**Overview of the calculated outward shift of the neighbours, maximum atomic spin moment and maximum gap near the Fermi level of point defects in crystals that contain oxygen**

Listed below are the outward shift of the neighbours, maximum atomic spin moment and maximum gap near the Fermi level of 9 point defects in crystals that contain oxygen, as calculated with PW91 in SIESTA.

```
crystal    crystal structure                        defect  mean outward shift of neighbours (Å)  max. spin moment of an atom (μB)  max. gap near the Fermi level (eV)
KNa2AuO2                Pnnm   K vacancy, cell of 23 atoms                                  0.15                              0.14                                 2.0
MgCO3                   R-3c  Mg vacancy, cell of 39 atoms                                  0.12                              0.16                                 4.9
MgZnO2                  R-3m  Zn vacancy, cell of 27 atoms                                  0.14                              0.17                                 2.8
SrMoO4                I4_1/a  Sr vacancy, cell of 23 atoms                                  0.10                              0.47                                 3.2
CaMgZnO3                P3m1  Zn vacancy, cell of 23 atoms                                  0.28                              0.49                                 2.0
Mg2ZnCdO4               P3m1  Cd vacancy, cell of 31 atoms                                  0.12                              0.51                                 1.1
SnO2                P4_2/mnm  Sn vacancy, cell of 23 atoms                                  0.05                              0.65                                 0.3
ZrHfO4                 P-4m2  Hf vacancy, cell of 23 atoms                                  0.10                              0.73                                 2.9
TiO2                P4_2/mnm  Ti vacancy, cell of 23 atoms                                  0.21                              0.90                                 1.6
```

When the crystals are compared by outward shift of the neighbours, no consistent pattern in the maximum atomic spin moment emerges.